# Computed density and density of states near the Fermi level for crystals of space group Pmm2 that contain zinc

For 8 crystals of space group Pmm2 that contain zinc, the density and density of states near the Fermi level were calculated with PBE in GPAW and are given in the table. The mean atomic mass follows from the chemical formula alone.

```
crystal    density (g/cm³)  mean atomic mass (u)  DOS within 0.2 eV of the Fermi level (states/eV per atom)
Zn3Pt3Sn2             11.9                127.35                                                        0.3
Zn5Pt3                12.8                114.02                                                        0.3
ZnRuB4                 6.3                 34.95                                                        0.4
Zn3Ga2Pt3             12.6                115.10                                                        0.4
Hf3Zn                 12.0                150.21                                                        0.9
Zr3Zn                  6.7                 84.76                                                        1.1
Ti3Zn                  5.3                 52.25                                                        1.1
Zn3BiP                 6.4                 87.22                                                        0.2
```

Crystals with a higher mean atomic mass tend to have a higher density. Compared with Zn5Pt3, Zn3Pt3Sn2 goes against the tendency. Its mean atomic mass is higher (127.35 u against 114.02 u), but its density is lower (11.9 g/cm³ against 12.8 g/cm³). Zn3Pt3Sn2 is less dense than Zn5Pt3 although its atoms are heavier. Density equals mean atomic mass over volume per atom. The volume per atom of Zn3Pt3Sn2 is 17.804 Å³, compared with 14.754 Å³ for Zn5Pt3. This larger volume explains the lower density. Of all entries, Zn5Pt3 has the highest density (12.8 g/cm³) and Ti3Zn the lowest density (5.3 g/cm³).